Debye temperature, Poisson's ratio and Young's modulus of crystals that contain selenium

Below are 10 crystals that contain selenium with their Debye temperature, Poisson's ratio and Young's modulus. All values were calculated with PET-OMAD-S using UPET.

| crystal | structure | elastic Debye temperature (K) | Poisson's ratio | Young's modulus (GPa) |
|---|---|---|---|---|
| Hg5TeSe4 | I-4m2 | 134 | 0.38 | 34.18 |
| Pd4Se5S3 | R3 | 209 | 0.41 | 51.70 |
| PbSe | rock salt | 175 | 0.30 | 56.38 |
| Y4MgZnSe8 | F-43m | 224 | 0.35 | 51.68 |
| Ca2TeSe | P4/mmm | 281 | 0.25 | 70.35 |
| Hg2TeSe | P-4m2 | 133 | 0.37 | 34.23 |
| Hg2GeSe4 | Aem2 | 158 | 0.31 | 37.34 |
| SnPbSe2 | R-3m | 192 | 0.29 | 57.52 |
| ZnAl2Se4 | I-4 | 284 | 0.23 | 65.96 |
| WSnSe4 | Imma | 185 | 0.26 | 46.01 |

Pd4Se5S3 has the highest Poisson's ratio (0.41), while ZnAl2Se4 has the lowest Poisson's ratio (0.23). On the whole, the Poisson's ratio falls as the Young's modulus rises. Pd4Se5S3 and Hg2GeSe4 run against this: Pd4Se5S3 has the higher Young's modulus (51.70 GPa against 37.34 GPa), yet its Poisson's ratio is higher, 0.41 against 0.31. Similarly, PbSe has a higher Young's modulus than WSnSe4, at 56.38 GPa compared with 46.01 GPa, while its Poisson's ratio is higher, at 0.30 compared with 0.26.